Crystals of space group C2/m: net spin moment per atom and Fermi velocity

For this comparison I took 12 crystals of space group C2/m and calculated their net spin moment per atom and Fermi velocity with PBE, using CP2K. No calculation lies behind the mean atomic mass. The formula fixes it.

```
crystal  net moment per atom (μB)  mean atomic mass (u)  mean Fermi velocity (×10⁵ m/s)
LiNiO2                      0.250                 24.41                             1.4
NiPd                        0.546                 82.56                             2.4
NiCu                        0.141                 61.12                             2.4
CoNi2Pd                     0.886                 70.68                             2.6
CoNi2Pt                     0.900                 92.85                             2.6
CoPd                        1.130                 82.68                             2.7
CoCu                        0.834                 61.24                             2.8
Co2RhRu                     0.866                 80.46                             3.0
Co2PdPt                     1.098                104.84                             3.1
Fe2PdPt                     1.627                103.30                             3.4
FePd                        1.651                 81.13                             3.8
MnPd                        2.184                 80.68                             5.5
```

Of all the crystals in the table, MnPd has the largest net spin moment per atom, 2.184 μB. The smallest net spin moment per atom, 0.141 μB, belongs to NiCu. I see a general tendency for the net spin moment per atom to be larger when the Fermi velocity is higher. It is a tendency, not a law. The rule does not hold for CoCu compared with CoNi2Pt. Its Fermi velocity is higher (2.8 ×10⁵ m/s versus 2.6 ×10⁵ m/s), but its net spin moment per atom is smaller (0.834 μB versus 0.900 μB). Likewise, Co2RhRu has a higher Fermi velocity than CoPd (3.0 ×10⁵ m/s and 2.7 ×10⁵ m/s), while the net spin moment per atom of Co2RhRu, 0.866 μB, is smaller than the 1.130 μB of CoPd.